Listed below are 16 films with (100) faces that contain oxygen, each with its surface energy and electron affinity as calculated with PBE in VASP.

| crystal | crystal structure | film | surface energy (J/m²) | electron affinity (eV) |
|---|---|---|---|---|
| K4I2O(100) | I4/mmm | 10.7 Å | 0.16 | 1.82 |
| LaVO4(100) | I4_1/amd | 3.8 Å | 0.46 | 3.38 |
| SiO2(100) | P4_32_12 | 7.6 Å | 0.55 | 2.55 |
| Ta2O5(100) | Cmmm | 7.7 Å | 0.58 | 3.88 |
| LiLaTiO4(100) | P4/nmm | 3.8 Å | 0.62 | 2.44 |
| AlGaO3(100) | C2/m | 11.8 Å | 0.64 | 3.85 |
| LaZnSbO(100) | P4/nmm | 6.4 Å | 0.65 | 2.69 |
| NaLaTi2O6(100) | I-42m | 5.5 Å | 0.72 | 2.39 |
| Mg2ZnO3(100) | C2/m | 12.8 Å | 0.75 | 2.74 |
| SrZrTiPbO6(100) | I-4 | 8.6 Å | 0.92 | 3.28 |
| HfWO4(100) | Pmn2_1 | 6.1 Å | 0.95 | 3.40 |
| MgCoO2(100) | Pmn2_1 | 6.6 Å | 0.96 | 3.86 |
| GeSnO4(100) | Cmmm | 9.8 Å | 1.01 | 7.15 |
| ZrO2(100) | P4_2/mnm | 9.8 Å | 1.03 | 3.63 |
| SnO2(100) | rutile | 7.2 Å | 1.07 | 6.46 |
| InHO2(100) | Pmn2_1 | 8.3 Å | 1.14 | 4.85 |

A larger electron affinity is, for the most part, accompanied by a higher surface energy. An exception appears with LaVO4(100) and NaLaTi2O6(100). Although LaVO4(100) has the larger electron affinity (3.38 eV against 2.39 eV), its surface energy of 0.46 J/m² is lower than the 0.72 J/m² of NaLaTi2O6(100). A further exception is found for Ta2O5(100) and SrZrTiPbO6(100). Ta2O5(100) has the larger electron affinity (3.88 eV against 3.28 eV), yet its surface energy of 0.58 J/m² is lower than the 0.92 J/m² of SrZrTiPbO6(100). Similar in electron affinity (3.38 eV and 3.40 eV), the crystals LaVO4(100) and HfWO4(100) nonetheless differ markedly in surface energy, at 0.46 J/m² and 0.95 J/m². The electron affinity ranges from 1.82 eV for K4I2O(100) to 7.15 eV for GeSnO4(100).